Calculated elastic constant C13 and elastic constant C12 of crystals of three elements

Below are the elastic constant C13 and elastic constant C12 of 11 crystals of three elements. All values come from PET-OMat-S+D3(BJ) calculations run in UPET 0.3.1.

\begin{tabular}{lrrr}
\hline
crystal & structure & C13 (GPa) & C12 (GPa) \\
\hline
Zr3Si3N8 & R-3m & 148.28 & 182 \\
Ga2InN3 & P3m1 & 75.89 & 89 \\
MgPbP2 & I-42d & 44.52 & 45 \\
HfPtS4 & P3m1 & 13.91 & 43 \\
Sn3SeS5 & P3m1 & 18.69 & 38 \\
Ca3Se2S & P-6m2 & 29.15 & 34 \\
Ga4Se3S & P3m1 & 8.95 & 27 \\
HfSeS & P-3m1 & 12.49 & 27 \\
BaBeSe2 & P3m1 & 26.66 & 26 \\
ZrSeS & P-3m1 & 12.53 & 24 \\
Ga2TeSe & P6\_3mc & 8.88 & 21 \\
\hline
\end{tabular}

The elastic constant C12 is highest for Zr3Si3N8 (182 GPa) and lowest for Ga2TeSe (21 GPa). A higher elastic constant C12 is, as a rule, accompanied by a higher elastic constant C13. The tendency does not hold for HfPtS4 and Ca3Se2S. Although the elastic constant C12 of HfPtS4, 43 GPa, is higher than that of Ca3Se2S, 34 GPa, its elastic constant C13 of 13.91 GPa is lower than the 29.15 GPa of Ca3Se2S. Of the crystals, 7 contain selenium. Their mean elastic constant C12 is 28 GPa, compared with 90 GPa for the remainder.